Unnamed-code calculations at the r2SCAN+rVV10 level provide the maximum atomic spin moment, degree of spin polarisation near the Fermi level, mean nearest-neighbour distance and density of states near the Fermi level listed here for 8 crystals that contain platinum.

```
crystal             max. spin moment of an atom (μB)  degree of spin polarisation (%)  mean nearest-neighbour distance (Å)  DOS within 0.2 eV of the Fermi level (states/eV per atom)
Fe3Pt (Cu3Au type)                               3.1                            78.34                                 2.64                                                       0.94
Fe4Co3Pt (Im-3m)                                 3.1                            62.33                                 2.51                                                       0.76
Fe2PdPt5 (I4/mmm)                                3.6                            29.97                                 2.73                                                       0.70
Fe2NiPt5 (I4/mmm)                                3.5                            38.59                                 2.70                                                       0.64
MnFe3Pd2Pt2 (Pmmm)                               3.8                            44.27                                 2.66                                                       0.61
Fe2CoPt (Immm)                                   3.0                            60.29                                 2.47                                                       0.60
MnFe3Co2Pt2 (Pmmm)                               3.8                            56.50                                 2.55                                                       0.59
MnFe3Ni2Pt2 (Pmmm)                               3.7                            46.69                                 2.56                                                       0.46
```

Mean nearest-neighbour distance ranges from 2.47 Å for Fe2CoPt to 2.73 Å for Fe2PdPt5. Crystals with a larger mean nearest-neighbour distance mostly have a lower degree of spin polarisation near the Fermi level. One exception is Fe3Pt: its mean nearest-neighbour distance is larger than that of Fe2CoPt (2.64 Å against 2.47 Å), yet its degree of spin polarisation near the Fermi level is higher (78.34 % against 60.29 %). As with all such calculations, the results say nothing about whether every crystal here can be made, and some are only on paper.